### Calculated outward shift of the neighbours and maximum shift of a host atom for point defects in crystals that contain germanium

We calculated the outward shift of the neighbours and maximum shift of a host atom of 12 point defects in crystals that contain germanium. The method was PBE. The program was GPAW. The results are collected in the table below.

| crystal | crystal structure | defect | mean outward shift of neighbours (Å) | max. shift of a host atom (Å) |
|---|---|---|---|---|
| Si9Ge | R3m | Si vacancy (site 1 of 9), cell of 29 atoms | -0.59 | 2.11 |
| Si3Ge7 | R3m | Ge vacancy (site 4 of 7), cell of 29 atoms | -0.36 | 0.44 |
| SiGe5 | R3 | Si vacancy (site 1 of 2), cell of 23 atoms | -0.30 | 0.46 |
| SiGe7 | Cm | Ge vacancy (site 5 of 7), cell of 31 atoms | -0.14 | 0.39 |
| Si7Ge | R3m | Si vacancy (site 1 of 7), cell of 31 atoms | -0.11 | 0.24 |
| SiGe2C | P3m1 | Si-on-Ge antisite (next to 3 C and 1 Si), cell of 36 atoms | -0.10 | 0.11 |
| Si3Ge | P3m1 | Si-on-Ge antisite, cell of 36 atoms | -0.04 | 0.05 |
| SiGe4C | P3m1 | Si-on-Ge antisite (site 3 of 4), cell of 24 atoms | -0.04 | 0.05 |
| Si13Ge3 | Pm | Ge-on-Si antisite (site 12 of 13), cell of 32 atoms | 0.04 | 0.04 |
| Ge5C3 | P-43m | C vacancy, cell of 31 atoms | 0.04 | 0.40 |
| Si3Ge5 | Cm | Ge-on-Si antisite (site 1 of 6), cell of 32 atoms | 0.04 | 0.05 |
| W3Si4Ge2 | Fmm2 | Ge-on-W antisite (next to 2 Ge and 8 Si), cell of 27 atoms | 0.06 | 0.09 |

The outward shift of the neighbours is largest for the Ge-on-W antisite in W3Si4Ge2. Its value is 0.06 Å. The outward shift of the neighbours is smallest for the Si vacancy in Si9Ge. Its value is -0.59 Å. A pattern appears when we sort by outward shift of the neighbours. As the outward shift of the neighbours becomes larger, the maximum shift of a host atom mostly becomes smaller. Some crystals may break the pattern. Be careful with this trend. For the C vacancy in Ge5C3, the outward shift of the neighbours is 0.04 Å and the maximum shift of a host atom is 0.40 Å. For the Si-on-Ge antisite in SiGe2C, the outward shift of the neighbours is -0.10 Å and the maximum shift of a host atom is 0.11 Å. Here the larger outward shift of the neighbours comes with a maximum shift of a host atom that is larger.